The maximum shift of a host atom and defect formation energy of 8 carbon vacancies are listed in the table below. All values were calculated at the MACE-MPA-0 level with MACE.

```
crystal   crystal structure                                                                              defect  max. shift of a host atom (Å)  defect formation energy (eV)
In2CS                   R3m                                                         C vacancy, cell of 27 atoms                           0.59                          -1.9
Al3InC3               P-6m2                                           C vacancy (4-fold site), cell of 27 atoms                           0.32                          -1.6
V4C3N                 Pm-3m                                                         C vacancy, cell of 31 atoms                           0.13                          -1.0
TaNb2C3                P2/m                                           C vacancy (site 2 of 4), cell of 23 atoms                           0.08                           0.1
HfNb3C4                R-3m                                          C vacancy (next to 6 Nb), cell of 31 atoms                           0.08                           0.2
Ti2NbCN2               P3m1                                                         C vacancy, cell of 23 atoms                           0.10                           1.0
GeSiC2                 P3m1  C vacancy (next to 4 Ge), −1% biaxial strain in the (0001) plane, cell of 31 atoms                           0.11                           1.1
SiC             zinc blende                                                         C vacancy, cell of 53 atoms                           0.06                           3.2
```

The largest maximum shift of a host atom in the table is found for the C vacancy in In2CS (0.59 Å), and the smallest for the C vacancy in SiC (0.06 Å). Crystals with a larger maximum shift of a host atom tend to have a lower defect formation energy. This tendency does not hold for the C vacancy in GeSiC2 and the C vacancy in TaNb2C3. Although the C vacancy in GeSiC2 has the larger maximum shift of a host atom of the two (0.11 Å against 0.08 Å), its defect formation energy, 1.1 eV, is higher than that of the C vacancy in TaNb2C3, 0.1 eV. For the 3 crystals that contain niobium, the maximum shift of a host atom averages 0.09 Å, against 0.24 Å for all other entries.

Neutral defects are assumed throughout, and the pure elements serve as the reservoir with which atoms are exchanged.